Computed distance to the site's neighbours and substitution energy for bismuth-doped crystals

This table contains the distance to the site's neighbours and substitution energy of 11 bismuth-doped crystals. All values were obtained from calculations with PET-OMAD-S in UPET.

```
crystal    crystal structure                      defect  mean distance to neighbours (Å)  substitution energy (eV)
WN                    P6_3mc  Bi-doped, cell of 32 atoms                            2.391                     5.734
NbAu3Te4               P-43m  Bi-doped, cell of 32 atoms                            2.788                     0.840
AlGa2As2N               Imm2  Bi-doped, cell of 30 atoms                            2.600                     1.634
WMoN2                   Pmm2  Bi-doped, cell of 32 atoms                            2.412                     4.031
PdPtSiGe              P2_1/m  Bi-doped, cell of 32 atoms                            2.829                     1.336
Te                    P3_221  Bi-doped, cell of 27 atoms                            3.064                    -0.390
MgSc2Se4            I4_1/amd  Bi-doped, cell of 28 atoms                            2.744                     2.872
Ag                  P6_3/mmc  Bi-doped, cell of 48 atoms                            2.956                     0.546
CdSbS2Br                C2/m  Bi-doped, cell of 30 atoms                            2.824                     0.693
NiCuAgSn               F-43m  Bi-doped, cell of 32 atoms                            2.740                     0.942
BeTe                wurtzite  Bi-doped, cell of 36 atoms                            2.445                     2.174
```

As a general tendency, rather than a rule, the crystals with a higher substitution energy are those with a smaller distance to the site's neighbours. Bi-doped PdPtSiGe departs from this tendency: its substitution energy is higher than that of Bi-doped NbAu3Te4 (1.336 eV against 0.840 eV), yet its distance to the site's neighbours is larger (2.829 Å against 2.788 Å). Another case of this kind concerns Bi-doped MgSc2Se4 and Bi-doped AlGa2As2N. Of the two, Bi-doped MgSc2Se4 has the higher substitution energy, 2.872 eV as opposed to 1.634 eV, whereas its distance to the site's neighbours is larger: 2.744 Å against 2.600 Å for Bi-doped AlGa2As2N.

Only neutral defects are treated, with energies defined relative to the pure elements as the source and sink of atoms.